Crystals that contain tin: calculated band gap and effective electron mass

This table collects the band gap and effective electron mass of 12 crystals that contain tin. Each value was calculated in the unnamed code with r2SCAN+D3(BJ)-ATM.

```json
[
  {"crystal": "BaSnP2O8 (C2/m)", "band gap (eV)": 4.9, "electron mass (mₑ)": 0.629},
  {"crystal": "SnH9C3Cl (P2_1/m)", "band gap (eV)": 5.2, "electron mass (mₑ)": 0.576},
  {"crystal": "Mg2Zn2SiSnO8 (Imm2)", "band gap (eV)": 2.7, "electron mass (mₑ)": 0.309},
  {"crystal": "Mg4SiSnO8 (F-43m)", "band gap (eV)": 4.0, "electron mass (mₑ)": 0.365},
  {"crystal": "ZrHf2Si4SnO16 (Immm)", "band gap (eV)": 2.8, "electron mass (mₑ)": 0.794},
  {"crystal": "ZnSn3O4 (Pmm2)", "band gap (eV)": 0.7, "electron mass (mₑ)": 0.479},
  {"crystal": "ZnSn3O4 (P-1)", "band gap (eV)": 1.2, "electron mass (mₑ)": 0.450},
  {"crystal": "CdCu3SiSnO8 (R3m)", "band gap (eV)": 1.0, "electron mass (mₑ)": 2.199},
  {"crystal": "HfSnO4 (Pmma)", "band gap (eV)": 3.6, "electron mass (mₑ)": 0.754},
  {"crystal": "K2La2ZrSn3O12 (I4mm)", "band gap (eV)": 3.6, "electron mass (mₑ)": 0.420},
  {"crystal": "SnH9C3Br (P2_1/m)", "band gap (eV)": 4.9, "electron mass (mₑ)": 0.568},
  {"crystal": "Si3SnO8 (Immm)", "band gap (eV)": 4.6, "electron mass (mₑ)": 0.367}
]
```

The largest effective electron mass in the table belongs to CdCu3SiSnO8 (2.199 mₑ), the smallest to Mg2Zn2SiSnO8 (0.309 mₑ). Knowing the effective electron mass of a crystal in this table gives no clear indication of its band gap.

Calculations such as these cannot establish that every crystal here can be made, and some of the crystals exist only on paper.